**Computed electron affinity, ionisation energy and minimum direct gap of some films with (001) faces that contain silicon**

Using GPAW 26.7.0, the electron affinity, ionisation energy and minimum direct gap of 12 films with (001) faces that contain silicon were calculated with HSE06@PBE. The results are set out in the table below. The calculations use structures that had previously been relaxed with PBE.

```
crystal           crystal structure                    film  electron affinity (eV)  ionisation energy (eV)  minimum direct gap (eV)
HfSiO4(001)                  P2_1/c                  10.0 Å                     2.1                     7.2                    5.056
ZrSiO4(001)                  I4_1/a                   5.3 Å                     2.5                     8.6                    6.138
SiGe4(001)                     C2/m         5.5 Å, H-capped                     2.8                     5.6                    2.757
MgSiO3(001)                    C2/m                  11.1 Å                     3.1                     7.4                    4.321
Si2Ge(001)                     C2/m        11.5 Å, H-capped                     3.3                     4.9                    1.764
SiGe2(001)                     Cmcm         6.6 Å, H-capped                     3.5                     4.9                    1.382
Mg3Si3Se2O7(001)                  –  7 Å, Se at the surface                     3.5                     5.5                    2.053
SiGe(001)                      Pmma        16.8 Å, H-capped                     3.5                     4.9                    1.424
Si(001)                        Cmcm        12.8 Å, H-capped                     3.6                     4.8                    1.199
SiGeO4(001)                  P2_1/c                   9.4 Å                     4.1                     8.5                    4.442
Si3GeO8(001)                   Immm                   9.2 Å                     4.9                     8.9                    4.033
SnSiO4(001)                    P2_1                   9.4 Å                     5.3                     9.5                    4.300
```

By and large, ionisation energy and minimum direct gap rise together in this table, with a higher ionisation energy usually meaning a larger minimum direct gap. The tendency has exceptions. One is Si3GeO8(001), which has a higher ionisation energy than HfSiO4(001) (8.9 eV against 7.2 eV) but a minimum direct gap of 4.033 eV, smaller than the 5.056 eV of HfSiO4(001).

The 7 crystals that contain oxygen have a mean ionisation energy of 7.9 eV, the others one of 5.0 eV. No crystal in the table exceeds SnSiO4(001) in ionisation energy, which reaches 9.5 eV there, and none falls below Si(001), at 4.8 eV.